### Computed density and mean nearest-neighbour distance for a set of crystals of two elements

This memo collects calculated density and mean nearest-neighbour distance for 15 crystals of two elements. The calculations were run with PBEsol in VASP.

| crystal | structure | density (g/cm³) | mean nearest-neighbour distance (Å) |
|---|---|---|---|
| Ag2Pd | C2/m | 11.27 | 2.79 |
| Cr3B4 | Immm | 6.08 | 1.91 |
| CrNi3 | R-3m | 8.99 | 2.45 |
| Ir2Se3 | Pbcn | 11.41 | 2.45 |
| NiSn4 | Ccce | 7.97 | 2.69 |
| GaAs | Pa-3 | 5.78 | 2.43 |
| ZnRh | CsCl type | 10.61 | 2.58 |
| Pb2O3 | P2_1/c | 10.00 | 2.20 |
| Ag5Ge2 | R-3m | 9.12 | 2.66 |
| FePb | P6/mmm | 11.41 | 2.72 |
| Al5Mo3 | Pmmm | 5.90 | 2.65 |
| VAu4 | I4/m | 17.11 | 2.80 |
| SrCa | Pmmm | 2.31 | 3.92 |
| NaBi3 | P6_3/mmc | 9.22 | 3.44 |
| SrS | rock salt | 3.72 | 2.99 |

The mean nearest-neighbour distance ranges from 1.91 Å for Cr3B4 to 3.92 Å for SrCa. Knowing the density of a crystal in this table says little about its mean nearest-neighbour distance.